**The gap between filled and empty levels and defect formation energy of point defects in crystals that contain tellurium**

The following table gathers 15 point defects in crystals that contain tellurium. For each of them, the gap between filled and empty levels and defect formation energy were obtained by calculation with PBE in VASP.

| crystal | crystal structure | defect | gap between filled and empty levels (eV) | defect formation energy (eV) |
|---|---|---|---|---|
| Ge4TeSe2S | R3m | Ge vacancy (site 4 of 4), cell of 31 atoms | 0.000 | 0.550 |
| ReTeS | F-43m | S vacancy, cell of 23 atoms | 0.000 | 3.562 |
| Zn4Cd4Te7S | Cm | Zn vacancy (site 2 of 4), cell of 31 atoms | 0.000 | 2.051 |
| WTeO6 | R-3 | W vacancy, +1% biaxial strain in the (0001) plane, cell of 31 atoms | 0.000 | 17.256 |
| SnTe | rock salt | Li interstitial, cell of 33 atoms | 0.000 | -0.270 |
| ZnCdHgTe3 | Imm2 | Zn-on-Cd antisite, cell of 30 atoms | 0.108 | 0.014 |
| Al2CdTe4 | I-4 | Te-on-Al antisite (site 1 of 2), cell of 35 atoms | 0.171 | 2.717 |
| EuPbTe2 | R-3m | Pb-on-Eu antisite, cell of 28 atoms | 0.217 | 2.489 |
| BiSbTe3 | – | Te vacancy (next to 3 Bi and 3 Sb), sheet, cell of 19 atoms | 0.260 | 1.648 |
| GeTe | R3m | O interstitial, cell of 33 atoms | 0.440 | -0.538 |
| Pb4Te2SeS | C2/m | S-on-Se antisite, cell of 32 atoms | 0.645 | 0.100 |
| Ga7Te10 | R32 | Te vacancy (site 5 of 5), cell of 33 atoms | 0.743 | 1.647 |
| ZnCdTeSe | R3m | Te vacancy, cell of 27 atoms | 1.072 | 2.685 |
| Mg3CdTe4 | P-43m | Cd-on-Mg antisite, cell of 32 atoms | 1.681 | 0.846 |
| Si2TeS3 | C2 | S vacancy (site 1 of 2), cell of 35 atoms | 1.940 | 2.067 |

In this set of crystals, knowing the gap between filled and empty levels tells us little about the defect formation energy. The two show no clear connection. The defects are neutral, and their energies are for atoms exchanged with the pure elements.